Point defects in crystals that contain oxygen: maximum atomic spin moment and gap between filled and empty levels

The following table gives the maximum atomic spin moment and gap between filled and empty levels for 12 point defects in crystals that contain oxygen. Every entry is the result of an HSE06 calculation performed with VASP 6.6.1. The crystal structures used here had previously been relaxed with r2SCAN.

```
crystal,crystal structure,defect,max. spin moment of an atom (μB),gap between filled and empty levels (eV)
MgO,wurtzite,4.17% N,0.536,2.7
MgVO2,C2/m,"Sr-doped, cell of 32 atoms",2.586,2.5
HfO2,P2_1/c,"Na-doped, cell of 24 atoms",0.713,1.9
Li6PBrO5,F-43m,"Br vacancy, cell of 51 atoms",0.009,1.4
Sr3AlO4F,I4/mcm,"Cd-doped, cell of 36 atoms",0.236,1.0
Cu2O,Pn-3m,"Cr-doped, cell of 24 atoms",3.956,1.0
CaLi2SiO4,I-42m,"Ca vacancy, cell of 31 atoms",0.372,0.8
Sn2SeO3,R-3m,"As-doped, cell of 24 atoms",0.333,0.7
ScAlCu2O4,P-3m1,"Sc vacancy, cell of 31 atoms",0.292,0.0
CaO,rock salt,"As-doped, cell of 32 atoms",0.370,0.0
MnAl2O4,spinel,"Mn vacancy, cell of 27 atoms",4.249,0.0
Ba3ZrTi2O9,Amm2,"Ba vacancy (site 1 of 2), cell of 29 atoms",0.352,0.0
```

The maximum atomic spin moment gives little indication of the gap between filled and empty levels here. The two do not appear to be related in any clear way. The 3 crystals that contain aluminium have a mean gap between filled and empty levels of 0.3 eV, the others one of 1.2 eV.